Volume per atom, density and shear modulus of crystals that contain silicon: Calculated Values

Calculated with PET-OMat-S in UPET, the volume per atom, density and shear modulus of 11 crystals that contain silicon are collected in the table below. The mean atomic mass comes from the chemical formula, not from the calculations.

\begin{tabular}{lrrrrr}
\hline
crystal & structure & volume per atom (Å³) & density (g/cm³) & mean atomic mass (u) & shear modulus (GPa) \\
\hline
NbVW2Si5 & Cm & 14.20 & 8.473 & 72.44 & 109.26 \\
NbMo3Si3Ge & Pm & 15.52 & 7.191 & 67.21 & 75.48 \\
CoMoSi2 & P4/mmm & 12.53 & 6.992 & 52.76 & 73.81 \\
TiCo2MoSi2 & P2\_1/m & 12.79 & 6.880 & 52.98 & 110.49 \\
Mn4Al4Co3NiSi4 & P-43m & 11.20 & 6.260 & 42.22 & 99.34 \\
ZrMoSi3Ge & Amm2 & 15.40 & 6.183 & 57.34 & 91.77 \\
Co2NiPtSi8 & I4/mmm & 13.71 & 6.020 & 49.69 & 49.19 \\
CoMoSi4 & R-3m & 14.32 & 5.165 & 44.54 & 77.15 \\
Si4Ge7Sn & Cm & 23.51 & 4.353 & 61.62 & 44.78 \\
Si2GeSn & Pmm2 & 24.70 & 4.160 & 61.88 & 39.44 \\
Na6WSiO8 & P2 & 12.30 & 4.031 & 29.87 & 28.11 \\
\hline
\end{tabular}

Where the density is higher, the shear modulus is usually higher too. The tendency fails for NbMo3Si3Ge and Mn4Al4Co3NiSi4. Although NbMo3Si3Ge has the higher density, 7.191 g/cm³ against 6.260 g/cm³, its shear modulus of 75.48 GPa is lower than the 99.34 GPa of Mn4Al4Co3NiSi4. CoMoSi2 is a further exception. Its density is higher than that of ZrMoSi3Ge (6.992 g/cm³ against 6.183 g/cm³), yet its shear modulus is lower than that of ZrMoSi3Ge (73.81 GPa against 91.77 GPa).

Whether every one of these crystals can be made is not settled by such calculations. Some are known only on paper.